Using SIESTA, the band gaps were calculated at the optB88-vdW level for 10 crystals that contain indium, and the values are summarised in the following table. Structural relaxation had been performed separately, using r2SCAN, before the properties were calculated. The column for mean atomic mass requires no calculation, since it is fixed by the formula of each crystal.

```
crystal      structure  mean atomic mass (u)  band gap (eV)
InBN2              R3m                  38.4           1.05
In2SiGeO7           Cm                  40.2           2.41
Zn2GaIn3O8        R-3m                  48.1           1.52
HfIn2SiO7           Cm                  49.8           2.73
Al3In5P8          C2/m                  56.4           0.00
Ba3In2O6        I4/mmm                  67.1           0.96
AlIn2As3         I-4m2                  80.2           0.34
LiIn3       Cu3Au type                  87.8           0.00
AlIn5Sb6          P3m1                 111.0           0.00
La2In8Rh        P4/mmm                 118.1           0.00
```

Crystals with a larger band gap generally have a lower mean atomic mass. This tendency is not without exceptions. HfIn2SiO7 has a larger band gap than InBN2 (2.73 eV against 1.05 eV), yet its mean atomic mass is higher (49.8 u against 38.4 u). Averaged over the 4 crystals that contain oxygen, the band gap is 1.91 eV. For the other crystals the mean is 0.23 eV.

The calculations say nothing about the synthesisability of these crystals, some of which have been proposed only on paper.